## Point defects in crystals that contain aluminium and their calculated maximum shift of a host atom, defect formation energy and outward shift of the neighbours

For 7 point defects in crystals that contain aluminium, the table gives the maximum shift of a host atom, defect formation energy and outward shift of the neighbours as obtained from MACE-MPA-0 calculations carried out with MACE.

```
crystal,crystal structure,defect,max. shift of a host atom (Å),defect formation energy (eV),mean outward shift of neighbours (Å)
AlCu,P2_1/m,"Al vacancy (10-fold site), cell of 31 atoms",0.233,0.563,-0.056
Ti2Al5,R-3m,"Al-on-Ti antisite, cell of 28 atoms",0.062,-0.550,-0.009
AlGaSbAs,Pm,"Al-on-As antisite (site 2 of 2), cell of 32 atoms",0.066,1.730,0.021
Al3Pd2,P-3m1,"Al-on-Pd antisite, cell of 30 atoms",0.163,3.309,0.044
AlFe3H,Pm-3m,"Al-on-Fe antisite, cell of 40 atoms",0.143,0.262,0.143
ScAlN2,R-3m,"Al vacancy, cell of 27 atoms",0.165,6.101,0.159
AlN,zinc blende,"Al vacancy, cell of 53 atoms",0.187,8.095,0.187
```

On the whole, the outward shift of the neighbours is larger where the defect formation energy is higher. The trend does not hold for the Al-on-As antisite in AlGaSbAs and the Al-on-Fe antisite in AlFe3H. With 1.730 eV, the Al-on-As antisite in AlGaSbAs has the higher defect formation energy (against 0.262 eV for the Al-on-Fe antisite in AlFe3H), but its outward shift of the neighbours is smaller: 0.021 Å against 0.143 Å. The highest defect formation energy in the table belongs to the Al vacancy in AlN (8.095 eV), the lowest to the Al-on-Ti antisite in Ti2Al5 (-0.550 eV).